**Table of electron affinity and band gap for films with (10-10) faces**

This table gives electron affinity and band gap for 12 films with (10-10) faces. The values are not measured. They were calculated with HSE06@PBE, using GPAW 26.7.0. Before these calculations, the structures had been relaxed with LDA, which is a different method.

```
crystal           crystal structure                     film  electron affinity (eV)  band gap (eV)
CdO(10-10)                        –  12 Å, Cd at the surface                   5.591           1.05
AlInS3(10-10)              P6_3/mmc                    6.8 Å                   4.466           2.06
Al2GaInO6(10-10)              P-3m1                   10.9 Å                   3.721           3.38
AlP(10-10)                 wurtzite                    6.6 Å                   3.634           2.59
Al4As3P(10-10)                    –   14 Å, P at the surface                   3.614           2.26
GaAs(10-10)                wurtzite                   13.7 Å                   3.567           1.62
Al4As3N(10-10)                    –   14 Å, N at the surface                   3.438           1.71
SiGe3(10-10)                 P6_3mc          6.8 Å, H-capped                   3.179           1.74
AlN(10-10)                 wurtzite                   21.4 Å                   2.448           4.08
MgS(10-10)                   P6_3mc                    3.4 Å                   2.291           4.61
SiC(10-10)                 wurtzite         13.3 Å, H-capped                   1.998           3.55
K2BrCl(10-10)                  R-3m                    5.1 Å                   1.322           4.98
```

The table shows a tendency for the electron affinity to decrease as the band gap increases. Some crystals do not fit this tendency. Al2GaInO6(10-10) and Al4As3N(10-10) do not follow this tendency. Al2GaInO6(10-10) has the larger band gap (3.38 eV against 1.71 eV), but its electron affinity is larger (3.721 eV against 3.438 eV). CdO(10-10) has the largest electron affinity, 5.591 eV. K2BrCl(10-10) has the smallest, 1.322 eV.